Table of minimum direct gap and ionisation energy for films with (10-10) faces

Below are minimum direct gap and ionisation energy of 13 films with (10-10) faces. All values were calculated in SIESTA with PBEsol. All calculations used structures relaxed earlier with PBE.

| crystal | crystal structure | film | minimum direct gap (eV) | ionisation energy (eV) |
|---|---|---|---|---|
| Mg2CdO3(10-10) | P-3m1 | 5.4 Å | 0.24 | 2.52 |
| Y2Sc4Al3N9(10-10) | – | 8 Å, Y at the surface | 0.51 | 2.84 |
| NbGaC2(10-10) | P6_3mc | 8.9 Å | 0.17 | 3.10 |
| Lu2Sc4Al3N9(10-10) | – | 8 Å, Lu at the surface | 0.61 | 3.31 |
| Sc2AlN3(10-10) | – | 8 Å, Sc at the surface | 0.79 | 3.72 |
| CdTe(10-10) | P3_221 | 13.3 Å | 1.13 | 4.38 |
| ScAlN2(10-10) | R-3m | 5.3 Å | 0.75 | 4.48 |
| Sn2PbS3(10-10) | P-3m1 | 14.5 Å | 0.70 | 4.74 |
| SiC(10-10) | P6_3mc | 5.4 Å, H-capped | 3.08 | 5.12 |
| SiGe(10-10) | R-3m | 3.4 Å, H-capped | 2.27 | 5.21 |
| ScAl3O6(10-10) | P-3m1 | 10.9 Å | 3.10 | 6.30 |
| BN(10-10) | wurtzite | 19.9 Å | 4.58 | 6.48 |
| Rb2SnF6(10-10) | P-3m1 | 21.4 Å | 4.91 | 7.14 |

A higher ionisation energy tends to go with a larger minimum direct gap, with some exceptions. Compared with Sc2AlN3(10-10), Sn2PbS3(10-10) has the higher ionisation energy (4.74 eV against 3.72 eV), yet its minimum direct gap of 0.70 eV is smaller than the 0.79 eV of Sc2AlN3(10-10).